**Distance to the site's neighbours and change in volume per atom of point defects in crystals that contain phosphorus**

We calculated the distance to the site's neighbours and change in volume per atom of 16 point defects in crystals that contain phosphorus with LDA, using GPAW, and collect the values below.

```
crystal,crystal structure,defect,mean distance to neighbours (Å),change in volume (%)
Ga2SbP,R3m,12.5% Cd,2.5861,1.2
Al2PN,R3m,25% Ge,2.3715,-0.6
Ta2AsP,Imm2,25% Hf,2.5853,3.1
GaP,zinc blende,"Se-doped, cell of 32 atoms",2.5085,1.0
Ga3InAs2P2,R3m,"Se-doped, cell of 32 atoms",2.6018,1.8
Y4P2S3,P-6m2,"F-doped, cell of 27 atoms",2.3951,-3.7
AlInAsP,R3m,"Ge-doped, cell of 28 atoms",2.4738,0.2
Al3As2P,Imm2,"C-doped, cell of 30 atoms",1.9752,-3.6
AlGa2AsP2,P3m1,"Te-doped, cell of 24 atoms",2.6450,3.4
AlInSbP,Pm,25% Ge,2.5096,-2.9
Ga4As3P,Amm2,"Te-doped, −1.5% biaxial strain in the (001) plane, cell of 32 atoms",2.6337,1.5
NbP,I4_1md,"Hf-doped, cell of 36 atoms",2.5480,0.7
InTlP2,Cm,"25% Ge, −2% biaxial strain in the (11-20) plane",2.5972,0.4
Al2In2As3P,Pm,25% Pb,2.7405,2.6
In2AsP,P-4m2,12.5% Pb,2.6845,3.0
Al4AsP3,Amm2,25% Pb,2.6564,8.4
```

At the top of the distance to the site's neighbours range stands Al2In2As3P with 25% Pb with 2.7405 Å. At the bottom stands C-doped Al3As2P with 1.9752 Å. Crystals with a larger change in volume per atom mostly have a larger distance to the site's neighbours as well.

An exception appears between Ta2AsP with 25% Hf (change in volume per atom 3.1 %, distance to the site's neighbours 2.5853 Å) and Te-doped Ga4As3P (change in volume per atom 1.5 %, distance to the site's neighbours 2.6337 Å). The change in volume per atom is larger for Ta2AsP with 25% Hf, but its distance to the site's neighbours is smaller. Another exception appears for Te-doped AlGa2AsP2 and Al2In2As3P with 25% Pb. The change in volume per atom of Te-doped AlGa2AsP2 is larger (3.4 % against 2.6 %), while its distance to the site's neighbours of 2.6450 Å is smaller than the 2.7405 Å of Al2In2As3P with 25% Pb.